## Table of calcium vacancies with maximum shift of a host atom and outward shift of the neighbours

What follows is a table of 7 calcium vacancies. The maximum shift of a host atom and outward shift of the neighbours in it were calculated at the SevenNet-0+D3(BJ) level with SevenNet.

| crystal | crystal structure | defect | max. shift of a host atom (Å) | mean outward shift of neighbours (Å) |
|---|---|---|---|---|
| Ca3BN3 | P4/mmm | Ca vacancy (6-fold site), cell of 27 atoms | 0.190 | 0.134 |
| CaF2 | fluorite | Ca vacancy, cell of 23 atoms | 0.190 | 0.190 |
| Ca2VO3 | C2/m | Ca vacancy, cell of 47 atoms | 0.201 | 0.165 |
| SrCaF4 | R-3m | Ca vacancy, cell of 23 atoms | 0.269 | 0.250 |
| CaCl2O4 | – | Ca vacancy, sheet, cell of 27 atoms | 0.371 | 0.335 |
| Ca3SiO5 | R3m | Ca vacancy (site 1 of 3), cell of 26 atoms | 0.521 | 0.249 |
| CaH2 | Pnma | Ca vacancy, cell of 23 atoms | 3.836 | −0.216 |

Sorting by maximum shift of a host atom doesn't put the outward shift of the neighbours values in any recognisable order for this table.